# Results for crystals that contain scandium: band gaps

The table gives band gaps of 7 crystals that contain scandium. These are calculated values, obtained with DSH in VASP. Before these calculations, the structures were relaxed with PBEsol. Mean atomic mass comes from the chemical formula, not from the calculations.

| crystal | band gap (eV) | mean atomic mass (u) |
|---|---|---|
| ScNbO4 (Cmmm) | 4.32 | 34 |
| ScGaN2 (Pmc2_1) | 3.99 | 36 |
| ScAlN2 (Pmc2_1) | 3.51 | 25 |
| Sc2GaInN4 (P2/m) | 3.17 | 41 |
| Sc2AlInN4 (P2/m) | 2.94 | 36 |
| ScInN2 (Pmma) | 2.07 | 47 |
| YSc2InN4 (P2/m) | 1.98 | 44 |

The trend is negative. Crystals whose band gap is larger usually show a lower mean atomic mass. The trend fails for ScNbO4 and ScAlN2. Of the two, ScNbO4 has the larger band gap, at 4.32 eV against 3.51 eV. Yet its mean atomic mass of 34 u is higher than the 25 u of ScAlN2. For crystals that contain indium (4 of them), the average band gap is 2.54 eV. For the others it is 3.94 eV.